## Calculated distance to the site's neighbours, change in volume per atom and maximum gap near the Fermi level for point defects in crystals that contain gallium

For 7 point defects in crystals that contain gallium, we calculated the distance to the site's neighbours, change in volume per atom and maximum gap near the Fermi level with PBEsol, using GPAW 26.7.0. The results are collected in the table that follows.

| crystal | crystal structure | defect | mean distance to neighbours (Å) | change in volume (%) | max. gap near the Fermi level (eV) |
|---|---|---|---|---|---|
| Ga2HgSe4 | I-4 | Al-doped, cell of 35 atoms | 2.4173 | −0.05 | 0.977 |
| Ga5AsP4 | Imm2 | 10% Si | 2.2877 | −0.65 | 0.918 |
| Al3Ga2As5 | R3m | Zn-doped, cell of 30 atoms | 2.4338 | −0.36 | 0.841 |
| GaAlAs2 | Cm | 6.25% Se, −0.8% biaxial strain in the (100) plane | 2.5451 | 0.23 | 0.680 |
| GaIn3S6 | R3 | Hg-doped, cell of 30 atoms | 2.7005 | 0.34 | 0.282 |
| GaAs | zinc blende | Te-doped, cell of 32 atoms | 2.7012 | 2.58 | 0.265 |
| AlGaIn2Sb4 | I-42m | Mg-doped, cell of 32 atoms | 2.7582 | 0.80 | 0.200 |

There is a general tendency in the table for a larger distance to the site's neighbours to go along with a smaller maximum gap near the Fermi level. One exception is Al-doped Ga2HgSe4. Its distance to the site's neighbours of 2.4173 Å is larger than the 2.2877 Å of Ga5AsP4 with 10% Si, but its maximum gap near the Fermi level, at 0.977 eV, is larger than that of Ga5AsP4 with 10% Si, at 0.918 eV. The largest maximum gap near the Fermi level belongs to Al-doped Ga2HgSe4 (0.977 eV), while Mg-doped AlGaIn2Sb4 has the smallest (0.200 eV).